### Calculated effective electron mass, refractive index and effective hole mass of crystals of four elements

The table below lists the effective electron mass, refractive index and effective hole mass of 12 crystals of four elements. I calculated all values with LDA in VASP 6.6.1. For the structures themselves I relied on a prior relaxation with r2SCAN.

<table>
<tr><th>crystal</th><th>structure</th><th>electron mass (mₑ)</th><th>long-wavelength refractive index</th><th>hole mass (mₑ)</th></tr>
<tr><td>CaGaAsO</td><td>P6_3mc</td><td>0.123</td><td>2.944</td><td>0.20</td></tr>
<tr><td>Mg2GeSnP4</td><td>I-4</td><td>0.149</td><td>3.109</td><td>0.28</td></tr>
<tr><td>CaAlAsO</td><td>P6_3mc</td><td>0.312</td><td>2.593</td><td>0.32</td></tr>
<tr><td>BeCdSeS</td><td>Pmm2</td><td>0.171</td><td>2.567</td><td>0.33</td></tr>
<tr><td>Ba2TaAsO6</td><td>Fm-3m</td><td>0.654</td><td>2.483</td><td>0.34</td></tr>
<tr><td>BaYSe2F</td><td>P4/mmm</td><td>0.316</td><td>2.416</td><td>0.43</td></tr>
<tr><td>Ba2CdSe2F2</td><td>P-4m2</td><td>0.272</td><td>2.259</td><td>0.77</td></tr>
<tr><td>MgZn2C3N6</td><td>C2/m</td><td>0.755</td><td>2.092</td><td>0.86</td></tr>
<tr><td>Ca2SiGeO6</td><td>Fm-3m</td><td>0.313</td><td>2.005</td><td>0.88</td></tr>
<tr><td>Mg2ZnC3N6</td><td>C2/m</td><td>0.925</td><td>1.960</td><td>0.99</td></tr>
<tr><td>Ca2TaAlO6</td><td>Fm-3m</td><td>0.719</td><td>2.107</td><td>1.12</td></tr>
<tr><td>Mg2AlAgS4</td><td>I-42m</td><td>0.230</td><td>2.235</td><td>1.66</td></tr>
</table>

A higher refractive index tends to come with a smaller effective hole mass here, although the pattern is not strict. Compare Mg2AlAgS4 with Ca2SiGeO6: with refractive index values of 2.235 and 2.005, the refractive index of Mg2AlAgS4 is higher. Its effective hole mass, however, is larger, at 1.66 mₑ against 0.88 mₑ. The highest refractive index in the table belongs to Mg2GeSnP4 (3.109), the lowest to Mg2ZnC3N6 (1.960).